# Ionisation energy, electron affinity and surface energy of films with (11-20) faces that contain nitrogen

For this table I ran Quantum ESPRESSO with PBE on 10 films with (11-20) faces that contain nitrogen and took their ionisation energy, electron affinity and surface energy from the output.

```
crystal,crystal structure,film,ionisation energy (eV),electron affinity (eV),surface energy (J/m²)
MgZrN2(11-20),R-3m,8.0 Å,3.8,2.97,2.49
ScAlInN3(11-20),P3m1,9.4 Å,4.5,4.13,1.83
TiHgN2(11-20),P3m1,5.1 Å,4.6,3.31,0.93
CdGeN2(11-20),R3m,5.0 Å,5.3,4.89,0.75
In4AsP2N(11-20),R3m,6.1 Å,5.0,4.44,0.49
AlGaAsN(11-20),R3m,5.3 Å,4.8,4.23,0.36
HgGeAsN(11-20),P3m1,5.8 Å,4.8,4.74,0.34
In5As2P2N(11-20),R3m,4.2 Å,5.3,3.82,0.31
AlGaPN(11-20),P3m1,10.6 Å,5.1,4.64,0.26
Ga2PN(11-20),P3m1,3.6 Å,5.4,3.14,0.24
```

The surface energy ranges from 0.24 J/m² for Ga2PN(11-20) up to 2.49 J/m² for MgZrN2(11-20). There is a loose tendency for crystals with a higher surface energy to have a lower ionisation energy. I'd point out CdGeN2(11-20) and HgGeAsN(11-20) as a counterexample. CdGeN2(11-20) has a surface energy of 0.75 J/m² and HgGeAsN(11-20) one of 0.34 J/m², while their ionisation energies are 5.3 eV and 4.8 eV, so the ionisation energy of CdGeN2(11-20) is higher. Split by whether they contain phosphorus, the crystals give mean surface energies of 0.33 J/m² (those 4) and 1.12 J/m² (the rest).